## Calculated minimum optical phonon frequency and minimum direct gap of crystals of three elements

In the following table, 14 crystals of three elements are compared by their minimum optical phonon frequency and minimum direct gap, each value calculated with PBE in VASP 6.6.1.

```
crystal    structure  min. optical phonon at Γ (cm⁻¹)  minimum direct gap (eV)
Sr3SbN         Pm-3m                               72                     0.26
PtSnSe4         Imma                               55                     0.41
InCuO2      P6_3/mmc                               35                     0.60
Mg5Te3Se2       C2/m                               37                     0.90
Ga5AsP4          R3m                               53                     1.10
CaZn3Se4        Amm2                               17                     1.28
Mg2In2O5    P6_3/mmc                               38                     1.62
Ag2CO3          C2/c                              -80                     1.64
TiSnO4          Pmma                             -122                     2.67
CsNaF2        P4/mmm                             -164                     4.15
Zr3HfO8           P2                              118                     4.29
MgSiN2        Pna2_1                              214                     4.40
HfSiO4         F-43m                               52                     4.78
RbAlF4        P4/mbm                               38                     7.01
```

Judging from these values, minimum optical phonon frequency and minimum direct gap are not related in any evident manner. Close in minimum optical phonon frequency (53 cm⁻¹ and 52 cm⁻¹), the crystals Ga5AsP4 and HfSiO4 are far apart in minimum direct gap, at 1.10 eV and 4.78 eV. In the table, negative phonon frequencies stand for imaginary frequencies, which indicate that the structure is not stable in this form.